Listed in this table are 10 films with (110) faces, together with their minimum direct gap, electron affinity and ionisation energy. All values were calculated with PBEsol using VASP. Structural relaxation preceded these calculations and was carried out with PBE.

| crystal | crystal structure | film | minimum direct gap (eV) | electron affinity (eV) | ionisation energy (eV) |
|---|---|---|---|---|---|
| HfSiO4(110) | F-43m | 8.7 Å | 0.78 | 5.13 | 5.91 |
| AlAs(110) | zinc blende | 10.1 Å | 1.26 | 4.60 | 5.35 |
| AlCuS2(110) | I-42d | 9.4 Å | 1.70 | 4.12 | 5.60 |
| Si(110) | diamond | 7.7 Å, H-capped | 1.12 | 3.62 | 4.75 |
| GeSn(110) | zinc blende | 4.4 Å, H-capped | 1.67 | 3.53 | 4.92 |
| Li3Sb(110) | Fm-3m | 9.3 Å | 0.90 | 2.93 | 3.83 |
| SiC(110) | zinc blende | 6.2 Å, H-capped | 2.34 | 2.79 | 5.14 |
| CsAu(110) | CsCl type | 9.3 Å | 1.60 | 2.56 | 3.96 |
| CsCl(110) | rock salt | 7.5 Å | 3.89 | 1.42 | 5.31 |
| C(110) | diamond | 12.6 Å, H-capped | 2.10 | 0.92 | 3.01 |

The values of ionisation energy lie between 3.01 eV, found for C(110), and 5.91 eV, found for HfSiO4(110). Taken as a whole, the table shows a larger electron affinity for crystals whose ionisation energy is higher. Compare CsCl(110) and Si(110): the ionisation energy is higher for CsCl(110) (5.31 eV against 4.75 eV), whereas the electron affinity of CsCl(110) is smaller (1.42 eV against 3.62 eV). This does not follow the tendency. AlAs(110) and CsCl(110) have nearly the same ionisation energy (5.35 eV and 5.31 eV) but clearly different values of electron affinity (4.60 eV and 1.42 eV).